### Results for tantalum-doped crystals: change in volume per atom and density of states near the Fermi level

The table lists the change in volume per atom and density of states near the Fermi level of 8 tantalum-doped crystals, calculated with PBEsol in VASP.

```
crystal     crystal structure                      defect  change in volume (%)  DOS within 0.4 eV of the Fermi level (states/eV per atom)
ZrC                 rock salt  Ta-doped, cell of 32 atoms                  −1.1                                                      0.171
ZrV2              cubic Laves  Ta-doped, cell of 24 atoms                  −1.0                                                      1.677
ZrNbO4                  P-4m2  Ta-doped, cell of 24 atoms                  −0.4                                                      0.647
NbSi2                  P6_422  Ta-doped, cell of 27 atoms                   0.0                                                      0.323
KSrNbPO6                F-43m  Ta-doped, cell of 40 atoms                   0.1                                                      0.370
Ti3AlC                  Pm-3m  Ta-doped, cell of 40 atoms                   0.3                                                      0.679
ZrHfTi2Si8                 Pm  Ta-doped, cell of 24 atoms                   0.4                                                      0.327
Ir3W                 P6_3/mmc  Ta-doped, cell of 24 atoms                   0.4                                                      0.517
```

Comparing the density of states near the Fermi level with the change in volume per atom, no clear pattern appears in these data. Of the crystals in the table, Ta-doped ZrV2 has the highest density of states near the Fermi level (1.677 states/eV per atom) and Ta-doped ZrC has the lowest density of states near the Fermi level (0.171 states/eV per atom).